### Results for nitrogen vacancies: defect formation energy and outward shift of the neighbours

Calculations with PET-OMat-S in UPET give the defect formation energy and outward shift of the neighbours listed below for 7 nitrogen vacancies.

| crystal | crystal structure | defect | defect formation energy (eV) | mean outward shift of neighbours (Å) |
|---|---|---|---|---|
| Zr3Ge3N8 | R3 | N vacancy (next to 1 Ge and 2 Zr), cell of 27 atoms | 2.082 | −0.15 |
| SiGe2Sn3N8 | Pm | N vacancy (site 2 of 8), cell of 27 atoms | 0.837 | −0.13 |
| GaAlN2 | P3m1 | N vacancy (site 6 of 6), cell of 47 atoms | 3.092 | −0.01 |
| Hf4CN3 | R-3m | N vacancy (site 1 of 2), cell of 31 atoms | 3.423 | 0.03 |
| Al5GaIn2N8 | P3m1 | N vacancy (site 8 of 8), cell of 47 atoms | 3.683 | 0.06 |
| SrLiN | P4_2/mmc | N vacancy, cell of 23 atoms | 2.095 | 0.09 |
| Sc4In3N7 | R-3m | N vacancy (site 1 of 4), cell of 41 atoms | 3.475 | 0.10 |

As a general tendency, the defect formation energy is higher where the outward shift of the neighbours is larger. The tendency does not hold for every pair. For the N vacancy in SrLiN, the outward shift of the neighbours is larger than for the N vacancy in Hf4CN3 (0.09 Å and 0.03 Å), but the defect formation energy is lower (2.095 eV and 3.423 eV). The largest outward shift of the neighbours in the table belongs to the N vacancy in Sc4In3N7, at 0.10 Å, and the smallest to the N vacancy in Zr3Ge3N8, at −0.15 Å.

The defect energies are for neutral defects, with atoms exchanged with the pure elements.